Crystals that contain nickel, calculated volume per atom and band gap on the k-point mesh

Listed are 7 crystals that contain nickel with their volume per atom and band gap on the k-point mesh, as calculated with PBE+U in VASP. Zero stands for any gap under 0.1 eV.

| crystal | structure | volume per atom (Å³) | gap on the k-point mesh (eV) |
|---|---|---|---|
| GaNi2SbO6 | R3 | 10.7 | 1.72 |
| Li2Ta2NiO7 | Cmcm | 11.4 | 2.47 |
| Cs4CdNi3F12 | R-3m | 17.4 | 4.44 |
| RbLiNiO2 | Cccm | 14.2 | 2.45 |
| Li3Cr2NiO6 | C2/m | 9.0 | 0.00 |
| RbGaNiF6 | Imma | 15.4 | 4.52 |
| Na3NiAg2O4 | Pmn2_1 | 14.2 | 0.50 |

The band gap on the k-point mesh ranges from 0.00 eV for Li3Cr2NiO6 to 4.52 eV for RbGaNiF6. In most cases, the band gap on the k-point mesh increases as the volume per atom does. Against this tendency, Na3NiAg2O4 has a larger volume per atom than Li2Ta2NiO7 (14.2 Å³ against 11.4 Å³) and still a smaller band gap on the k-point mesh (0.50 eV against 2.47 eV).